For 13 crystals of space group R-3c, band gaps were calculated with GPAW 26.7.0 at the PBE level, and the results are collected below. As input, the calculations used structures previously relaxed with r2SCAN. As for the mean atomic mass, it is given by the formula rather than computed.

```
crystal  band gap (eV)  mean atomic mass (u)
LiBiSe3           0.00                    91
ZnCS3             0.55                    35
AgSbO3            0.00                    56
ZnCO3             3.73                    25
LiNbSe3           0.00                    67
AgPO3             0.00                    37
CdSe3C            0.28                    72
AgNO3             1.65                    34
LiNO3             3.11                    14
CdCO3             2.84                    34
TaAgO3            1.73                    67
NbCuO3            0.33                    41
CaCO3             5.13                    20
```

In general, the band gap is smaller where the mean atomic mass is higher, with some exceptions. For TaAgO3 and AgPO3, things go the other way: TaAgO3 leads in mean atomic mass with 67 u against 37 u, but its band gap is larger, at 1.73 eV compared with 0.00 eV. Another exception concerns CdSe3C and AgSbO3. With 72 u against 56 u, CdSe3C has the higher mean atomic mass of the two, but its band gap (0.28 eV) is larger than that of AgSbO3 (0.00 eV). For the rest of the table the mean band gap is 0.21 eV, whereas the 9 crystals that contain oxygen average 2.06 eV.